# Calculated volume per atom, density and density of states near the Fermi level for crystals that contain vanadium

This table reports calculated volume per atom, density and density of states near the Fermi level for 20 crystals that contain vanadium. The calculations used LDA in VASP. The calculations say nothing about whether all of these crystals can be made, and some of them exist only on paper.

| crystal | structure | volume per atom (Å³) | density (g/cm³) | DOS within 0.2 eV of the Fermi level (states/eV per atom) |
|---|---|---|---|---|
| V3Pt | Pm-3n | 13.1 | 10.990 | 1.315 |
| NbVC | I-4m2 | 12.5 | 6.885 | 0.872 |
| V5CN4 | R-3m | 8.3 | 6.420 | 0.761 |
| NbVO4 | P-6m2 | 10.9 | 5.269 | 0.753 |
| VWC2 | Pmm2 | 9.6 | 11.237 | 0.704 |
| VP | NiAs type | 12.7 | 5.374 | 0.601 |
| TaNbV2CN3 | P4mm | 9.6 | 9.338 | 0.597 |
| VRuO4 | Cmmm | 9.7 | 6.178 | 0.564 |
| Nb3V2CN4 | R-3m | 9.6 | 7.744 | 0.558 |
| TiNbVN3 | Imm2 | 9.3 | 6.965 | 0.549 |
| VMn2AuO4 | Pmmm | 10.8 | 8.099 | 0.538 |
| TaV4C5 | I4/mmm | 9.2 | 8.061 | 0.530 |
| VMo3 | Immm | 14.5 | 9.723 | 0.510 |
| V2NiPtSi4 | Pm | 13.6 | 7.147 | 0.469 |
| VCo2MoP4 | P-6m2 | 12.4 | 6.521 | 0.431 |
| VB2 | P6/mmm | 7.5 | 5.329 | 0.385 |
| VMn | CsCl type | 11.1 | 7.908 | 0.361 |
| TiVC2 | P-6m2 | 10.8 | 4.718 | 0.343 |
| Ti2VC3 | Immm | 9.3 | 5.430 | 0.330 |
| Nb2VN3 | P-6m2 | 9.8 | 7.891 | 0.155 |

- The lowest density in the table is that of TiVC2 (4.718 g/cm³), and the highest density is that of VWC2 (11.237 g/cm³).
- The table reveals no consistent connection between density and density of states near the Fermi level.
- Separating the 3 crystals that contain titanium from the others gives mean density values of 5.704 g/cm³ and 7.654 g/cm³, respectively.